Computed values of minimum direct gaps, crystals that contain potassium

This table holds the calculated minimum direct gaps of 10 crystals that contain potassium. The calculations were done in GPAW at the PBE0@PBE level. All calculations start from structures relaxed beforehand with r2SCAN. Keep in mind that the mean atomic mass comes from the chemical formula, not from the calculations.

```
crystal           mean atomic mass (u)  minimum direct gap (eV)
KNO3 (R3m)                          20                      6.0
KClO3 (P2_1/m)                      25                      8.0
K6Si2O7 (P2_1/c)                    27                      6.1
KLuZr2O6 (Pmm2)                     49                      6.3
KMgSb (P4/nmm)                      62                      2.6
KBiS2 (R-3m)                        78                      3.1
CsK2Sb (Heusler)                    83                      2.2
KHgS (C2/m)                         91                      2.5
KMgBi (P4/nmm)                      91                      1.6
KAu3S2 (C2/m)                      116                      2.9
```

Crystals with a higher mean atomic mass mostly have a smaller minimum direct gap. This does not hold for KAu3S2 and CsK2Sb. The mean atomic mass of KAu3S2 is higher (116 u against 83 u), but its minimum direct gap of 2.9 eV is larger than the 2.2 eV of CsK2Sb. Looking at the minimum direct gap column, the values range from 1.6 eV for KMgBi up to 8.0 eV for KClO3. If you take only the 4 crystals that contain oxygen, the mean minimum direct gap is 6.6 eV, compared with 2.5 eV for the rest.